## Effective electron mass and minimum direct gap of crystals of space group Pmn2_1

With r2SCAN in VASP 6.6.1, the effective electron mass and minimum direct gap were calculated for 8 crystals of space group Pmn2_1. The table collects the results. These calculations start from structures that had already been relaxed with PBE. No calculation is needed for the mean atomic mass, which follows from the formula alone.

```
crystal    electron mass (mₑ)  minimum direct gap (eV)  mean atomic mass (u)
Sc2HfPbO6                2.89                     3.57                    57
HfWO5                    0.77                     1.21                    63
Li3TaO4                  0.70                     6.08                    33
Li3AsO4                  0.62                     4.94                    20
Li3PO4                   0.61                     6.73                    14
Li3SbO4                  0.57                     3.28                    26
CdSO4                    0.43                     3.88                    35
In2SeS                   0.35                     1.85                    85
```

At the top end of the minimum direct gap range stands Li3PO4 with 6.73 eV. The bottom end is HfWO5 with 1.21 eV. Sorting by mean atomic mass brings out a trend: the minimum direct gap is mostly smaller where the mean atomic mass is higher, even if not in every case.

One exception is CdSO4: its mean atomic mass is higher than that of Li3SbO4 (35 u against 26 u), yet its minimum direct gap is larger, at 3.88 eV against 3.28 eV. For the crystals that contain lithium, 4 in number, the mean minimum direct gap is 5.26 eV. The rest come to 2.63 eV.